### Calculated Debye temperature and elastic constant C11 of crystals that contain nitrogen

Values of Debye temperature and elastic constant C11 are given for 12 crystals that contain nitrogen. They were obtained from MACE-MPA-0 calculations run in MACE.

```
crystal     structure  elastic Debye temperature (K)  C11 (GPa)
CuTeCN            R3m                          204.7       41.9
CuSeCN            R3m                          206.0       50.6
Ga2In3AsN4        R3m                          337.9      158.1
CdSnN2            R3m                          314.9      180.2
Zr3Si3N8           R3                          543.5      216.1
TaV6N7            R-3                          479.9      314.5
HfWN2           P-6m2                          376.9      317.1
AlIn4N5          R-3m                          516.4      321.6
SiSn2N4        spinel                          629.6      342.9
ZrHfV2N4       P4/mmm                          530.4      384.2
Nb2VCN2        I4/mmm                          555.1      518.4
TiN         NiAs type                          899.5      565.7
```

TiN has the highest Debye temperature in the table, 899.5 K. The lowest is that of CuTeCN, 204.7 K. A higher elastic constant C11 mostly goes with a higher Debye temperature in these crystals. The trend does not hold for HfWN2 relative to Zr3Si3N8: elastic constant C11 317.1 GPa against 216.1 GPa, Debye temperature 376.9 K against 543.5 K. The crystal with the higher elastic constant C11 thus has the lower Debye temperature. These results do not establish that every crystal listed can be made. Some of the crystals exist only on paper.